## Sheets that contain tellurium: band gap and interlayer binding energy

This table holds band gap and interlayer binding energy for 7 sheets that contain tellurium, all calculated in GPAW 26.7.0 at the PBE+D3(BJ) level.

```
crystal                          form  band gap (eV)  binding energy of the two layers (J/m²)
ZnSnTe2    parallel, Te over a hollow           0.24                                    0.334
GaInTe2       turned 180°, Te over In           0.83                                    0.302
InTe       parallel, Te over a hollow           1.02                                    0.304
ScSbTe2Se        parallel, Se over Te           0.44                                    0.250
Pt2TeSe          parallel, Se over Pt           0.00                                    0.701
InBiTe2Se     turned 180°, Te over In           0.25                                    0.402
TiTe2            parallel, Te over Ti           0.00                                    0.511
```

As a rule, the band gap is smaller in crystals whose interlayer binding energy is higher. InTe and ScSbTe2Se break the pattern. Interlayer binding energy: 0.304 J/m² for InTe, 0.250 J/m² for ScSbTe2Se. Band gap: 1.02 eV for InTe, 0.44 eV for ScSbTe2Se, so the band gap of InTe is larger. For the 3 crystals that contain indium, the mean band gap comes to 0.70 eV. The other crystals give 0.17 eV.